Table of basal-plane phonon-limited resistivity at 300 K, product of resistivity and mean free path, density of states near the Fermi level and lattice parameter a, calculated with r2SCAN in the unnamed code, covering 8 crystals of space group R3m that contain carbon.

```
crystal  basal-plane phonon-limited resistivity at 300 K (μΩ cm)  resistivity × mean free path (×10⁻¹⁶ Ω m²)  DOS within 0.2 eV of the Fermi level (states/eV per atom)  a (Å)
TaNbCN                                                        23                                       8.871                                                        0.3  3.144
V2AlC                                                         14                                      10.986                                                        0.5  2.882
V2GeC                                                         23                                      12.688                                                        0.6  2.968
Nb2AlC                                                        11                                      13.234                                                        0.4  3.095
Ta2AlC                                                        10                                      13.796                                                        0.3  3.068
TiVMoC2                                                       21                                      13.939                                                        0.4  3.016
Ti2AlC                                                        10                                      19.363                                                        0.3  3.049
Hf2InC                                                         9                                      23.149                                                        0.2  3.306
```

The basal-plane phonon-limited resistivity at 300 K goes down steadily as one element is swapped for the next down its group (V2AlC 14 μΩ cm, Nb2AlC 11 μΩ cm, Ta2AlC 10 μΩ cm). Where the basal-plane phonon-limited resistivity at 300 K is higher, the product of resistivity and mean free path tends to be smaller. Compare TiVMoC2 with Nb2AlC: TiVMoC2 has the higher basal-plane phonon-limited resistivity at 300 K (21 μΩ cm against 11 μΩ cm) but the larger product of resistivity and mean free path (13.939 ×10⁻¹⁶ Ω m² against 13.234 ×10⁻¹⁶ Ω m²). Split by whether they contain aluminium: 4 crystals do, with a mean basal-plane phonon-limited resistivity at 300 K of 11 μΩ cm, and the rest average 19 μΩ cm.